Computed minimum optical phonon frequency and effective electron mass, crystals of three elements

The table below lists the minimum optical phonon frequency and effective electron mass of 6 crystals of three elements, which I calculated with WC in Quantum ESPRESSO 7.5. I did not calculate the mean atomic mass. It is fixed by the formula of each crystal.

```
crystal          structure  min. optical phonon at Γ (cm⁻¹)  electron mass (mₑ)  mean atomic mass (u)
TaFeSb        half-Heusler                            183.2                0.34                 119.5
CaMg2Bi2             P-3m1                             57.1                0.04                 101.3
CsK2P              Heusler                             66.2                0.17                  60.5
ScInN2              P4/mmm                            150.0                0.10                  46.9
TiGeO3    cubic perovskite                           −238.9                0.27                  33.7
ScAlO3                R-3c                           −206.6                2.01                  24.0
```

I get the highest minimum optical phonon frequency for TaFeSb, at 183.2 cm⁻¹, and the lowest minimum optical phonon frequency for TiGeO3, at −238.9 cm⁻¹. Sorting by minimum optical phonon frequency roughly sorts by mean atomic mass too, since higher minimum optical phonon frequencies tend to come with higher mean atomic masses. ScInN2 and CaMg2Bi2 go against this. ScInN2 has the higher minimum optical phonon frequency of the two, 150.0 cm⁻¹ compared with 57.1 cm⁻¹, but its mean atomic mass, 46.9 u, is lower than the 101.3 u of CaMg2Bi2. A negative entry in the phonon column marks an imaginary frequency. I take that as a sign that this form of the structure is not stable.